The table below lists formation energy, density of states near the Fermi level and Fermi velocity for 10 crystals of space group Pmmm, calculated with r2SCAN in the unnamed plane-wave code.

| crystal | formation energy (eV/atom) | DOS within 0.2 eV of the Fermi level (states/eV per atom) | mean Fermi velocity (×10⁵ m/s) |
|---|---|---|---|
| In2CuAg | 0.09 | 0.3 | 10.77 |
| Cu3Pt | -0.12 | 0.3 | 7.14 |
| HfTaSi2 | -0.32 | 0.5 | 6.29 |
| TiTaSi2 | -0.38 | 0.5 | 5.51 |
| PtIrWMo | -0.28 | 0.5 | 5.20 |
| TiTaAl2 | -0.37 | 0.6 | 4.65 |
| Ta2CoNi | -0.06 | 0.9 | 4.12 |
| NiPtW2 | -0.03 | 0.7 | 3.77 |
| Ti2AlGa | -0.50 | 0.7 | 3.72 |
| TaCoSi2 | -0.13 | 0.6 | 3.40 |

No clear connection between the formation energy and the Fermi velocity is apparent in these data. Averaged over the 3 crystals that contain titanium, the formation energy is -0.42 eV/atom, against -0.12 eV/atom for the remaining crystals.